**Calculated basal-plane lattice thermal conductivity at 300 K and volume per atom of crystals of two elements**

Listed below are the basal-plane lattice thermal conductivity at 300 K and volume per atom of 9 crystals of two elements. The numbers come from calculations with PBEsol as the method and VASP 6.6.1 as the code. Unlike the other columns, the mean atomic mass needs no calculation. It is fixed by the chemical formula.

| crystal | mean atomic mass (u) | basal-plane lattice thermal conductivity at 300 K (W/(m K)) | volume per atom (Å³) |
|---|---|---|---|
| InN (wurtzite) | 64 | 115.10 | 15.50 |
| InN (R3m) | 64 | 82.56 | 15.51 |
| PtS (P4_2/mmc) | 114 | 56.40 | 18.31 |
| SnO2 (rutile) | 50 | 31.98 | 12.21 |
| Ga2O3 (P6_3/mmc) | 37 | 6.37 | 10.28 |
| Si7Sn (R3) | 39 | 5.36 | 19.28 |
| Al2Se3 (I4_1md) | 58 | 2.25 | 27.22 |
| LaCl3 (P6_3/m) | 61 | 1.90 | 25.75 |
| NaS (P6_3/mmc) | 28 | 1.87 | 21.58 |

The volume per atom and the basal-plane lattice thermal conductivity at 300 K move mostly in opposite directions: a larger volume per atom usually goes with a lower basal-plane lattice thermal conductivity at 300 K. Compare InN (R3m) with Ga2O3: although InN (R3m) has the larger volume per atom, 15.51 Å³ as opposed to 10.28 Å³, its basal-plane lattice thermal conductivity at 300 K (82.56 W/(m K)) is higher than that of Ga2O3 (6.37 W/(m K)). In the basal-plane lattice thermal conductivity at 300 K column, the top value is found for InN (wurtzite) and the bottom value for NaS, 115.10 W/(m K) and 1.87 W/(m K) respectively.